Calculated band gaps for 13 crystals that contain magnesium (LDA, FLEUR). These calculations use geometries relaxed earlier with PBEsol. Mean atomic masses were taken from the formulae and are not outputs of the runs.

| crystal | structure | band gap (eV) | mean atomic mass (u) |
|---|---|---|---|
| MgZnSe2 | R-3m | 0.19 | 62 |
| MgHf3N4 | Pm-3m | 0.00 | 77 |
| Y2MgCdNi | Cmmm | 0.00 | 75 |
| MgZrSb2 | R-3m | 0.00 | 90 |
| MgZn3O4 | Cm | 1.28 | 36 |
| MgCd | Pmma | 0.00 | 68 |
| SrMg2Bi2 | P-3m1 | 0.48 | 111 |
| MgNiSb | half-Heusler | 0.00 | 68 |
| Mg3Al2N4 | C2/c | 2.84 | 20 |
| MgZn2CdO4 | P2/m | 0.58 | 41 |
| LiMgAs | half-Heusler | 1.29 | 35 |
| SrMg | CsCl type | 0.00 | 56 |
| MgZn3O4 | Pm | 1.27 | 36 |

In crystals whose mean atomic mass is higher, the band gap is mostly smaller. Against the trend, SrMg2Bi2 has a band gap of 0.48 eV, larger than the 0.00 eV of MgCd, even though its mean atomic mass of 111 u is higher than the 68 u of MgCd.

LDA tends to give band gaps below the measured values.